For 14 sulfur vacancies in crystals that contain sulfur, we calculated the outward shift of the neighbours, maximum shift of a host atom and gap between filled and empty levels with PBE, using Quantum ESPRESSO, and collect the results in the following table.

| crystal | crystal structure | defect | mean outward shift of neighbours (Å) | max. shift of a host atom (Å) | gap between filled and empty levels (eV) |
|---|---|---|---|---|---|
| CaSO4 | F-43m | S vacancy, cell of 23 atoms | −0.22 | 0.3 | 2.19 |
| KS | P-62m | S vacancy (site 1 of 2), cell of 35 atoms | −0.89 | 0.9 | 1.49 |
| MgCdS2 | R-3m | S vacancy, cell of 27 atoms | −0.19 | 0.7 | 1.43 |
| Zn2CdS3 | P3m1 | S vacancy (site 6 of 6), cell of 35 atoms | −0.08 | 0.8 | 1.34 |
| MgHgS2 | R3m | S vacancy (next to 3 Hg and 1 Mg), cell of 27 atoms | −0.32 | 0.6 | 1.32 |
| MoSeS | – | S vacancy, sheet, cell of 35 atoms | 0.00 | 0.1 | 0.95 |
| W2MoS6 | – | S vacancy (next to 2 Mo and 1 W), sheet, cell of 26 atoms | −0.01 | 0.1 | 0.92 |
| SnS2 | Fd-3m | S vacancy, cell of 23 atoms | 0.11 | 0.5 | 0.49 |
| FeS2 | Pa-3 | S vacancy, cell of 23 atoms | 0.01 | 0.3 | 0.16 |
| PbS | I4/mmm | S vacancy, +2.25% biaxial strain in the (001) plane, cell of 31 atoms | −0.03 | 0.0 | 0.00 |
| ZrSO | P4/nmm | S vacancy, cell of 23 atoms | −0.03 | 0.1 | 0.00 |
| Co3Sn2S2 | R-3m | S vacancy, cell of 27 atoms | −0.03 | 0.2 | 0.00 |
| LiCrSeS | R3m | S vacancy, cell of 27 atoms | 0.24 | 0.3 | 0.00 |
| ZrHf2S6 | – | S vacancy (next to 2 Hf and 1 Zr), sheet, cell of 26 atoms | 0.33 | 0.3 | 0.00 |

Looking down the table, one sees that the gap between filled and empty levels mostly runs opposite to the outward shift of the neighbours: crystals with a larger outward shift of the neighbours usually have a smaller gap between filled and empty levels. A comparison of the S vacancy in SnS2 with the S vacancy in PbS runs against this tendency: the S vacancy in SnS2 has a larger outward shift of the neighbours (0.11 Å against −0.03 Å), and yet its gap between filled and empty levels, 0.49 eV, is larger than the 0.00 eV of the S vacancy in PbS. Of all entries, the S vacancy in ZrHf2S6 shows the largest outward shift of the neighbours, at 0.33 Å, while the S vacancy in KS shows the smallest outward shift of the neighbours, at −0.89 Å.